# Calculated outward shift of the neighbours, maximum shift of a host atom, gap between filled and empty levels and defect formation energy of point defects in crystals that contain magnesium

This entry collects outward shift of the neighbours, maximum shift of a host atom, gap between filled and empty levels and defect formation energy for 10 point defects in crystals that contain magnesium. The values come from r2SCAN calculations carried out in the unnamed plane-wave code.

| crystal | crystal structure | defect | mean outward shift of neighbours (Å) | max. shift of a host atom (Å) | gap between filled and empty levels (eV) | defect formation energy (eV) |
|---|---|---|---|---|---|---|
| Mg2ZnO3 | P-3m1 | Mg-on-Zn antisite, cell of 48 atoms | 0.0 | 0.02 | 3.9 | -2.91 |
| Mg2Zn3S5 | R3m | Mg-on-Zn antisite (site 3 of 3), cell of 30 atoms | 0.1 | 0.08 | 3.1 | -1.33 |
| Mg2SnPbSe4 | Pmm2 | Pb-on-Sn antisite, cell of 32 atoms | 0.0 | 0.04 | 1.1 | -0.56 |
| MgIn4HgS8 | F-43m | S vacancy (next to 1 Hg and 3 In), cell of 27 atoms | -0.3 | 1.53 | 1.9 | 1.57 |
| MgZn3Hg2S6 | Cm | S vacancy (site 5 of 6), cell of 23 atoms | -0.2 | 0.75 | 1.5 | 1.87 |
| MgHgS2 | P-4m2 | S vacancy, cell of 31 atoms | -0.2 | 0.76 | 1.9 | 2.35 |
| Mg2Al3GaO8 | R-3m | Al-on-Mg antisite, cell of 28 atoms | -0.1 | 0.18 | 0.0 | 2.70 |
| Mg3Cd3Te2S4 | Pm | S vacancy (next to 3 Cd and 1 Mg), cell of 23 atoms | -0.2 | 0.71 | 1.0 | 3.18 |
| MgZn4Te5 | R3m | Te vacancy (site 3 of 5), cell of 29 atoms | -0.3 | 0.52 | 1.6 | 3.48 |
| MgZn2Te3 | Cm | Mg vacancy (site 1 of 2), cell of 35 atoms | -0.2 | 0.25 | 0.0 | 3.81 |

The gap between filled and empty levels and the defect formation energy tend to move in opposite directions across the table. Compare the S vacancy in MgHgS2 and the Pb-on-Sn antisite in Mg2SnPbSe4: the defect formation energy is higher for the S vacancy in MgHgS2 (2.35 eV as opposed to -0.56 eV), yet the gap between filled and empty levels of the S vacancy in MgHgS2 is larger, at 1.9 eV against 1.1 eV. Splitting the table, the 3 crystals that contain tellurium give a mean gap between filled and empty levels of 0.9 eV, while the others give 1.9 eV. The defects are neutral, and their energies are for atoms exchanged with the pure elements.